### Energy above the bulk and minimum direct gap of sheets that contain phosphorus

Below are 10 sheets that contain phosphorus. For each, the energy above the bulk and minimum direct gap are given. The values come from PBE+D3(BJ) calculations in GPAW 26.7.0.

| crystal | form | energy above the bulk (J/m²) | minimum direct gap (eV) |
|---|---|---|---|
| WPBr | single layer | 1.01 | 0.405 |
| AsP | single layer | 0.62 | 0.744 |
| CuSbPCl | single layer | 0.61 | 0.988 |
| SiGe5P6 | 2 layers | 0.50 | 0.957 |
| ZrPI | single layer | 0.48 | 1.886 |
| Pd3P2S8 | 2 layers | 0.45 | 1.701 |
| Zn2PI | 4 layers | 0.34 | 0.944 |
| Bi2PICl2 | 2 layers | 0.31 | 1.137 |
| B4PN3 | 2 layers | 0.31 | 3.114 |
| ZnCdP2S6 | single layer | 0.30 | 2.538 |

The minimum direct gap ranges from 0.405 eV for WPBr to 3.114 eV for B4PN3. As a rule, the minimum direct gap is smaller where the energy above the bulk is higher. The rule is not strict.

Compare CuSbPCl and Zn2PI. The energy above the bulk of CuSbPCl is higher: 0.61 J/m² against 0.34 J/m². But its minimum direct gap is larger: 0.988 eV against 0.944 eV. ZrPI and Bi2PICl2 form a further exception. With 0.48 J/m², ZrPI has a higher energy above the bulk than Bi2PICl2 with 0.31 J/m². But the minimum direct gap of ZrPI is larger: 1.886 eV for ZrPI, 1.137 eV for Bi2PICl2.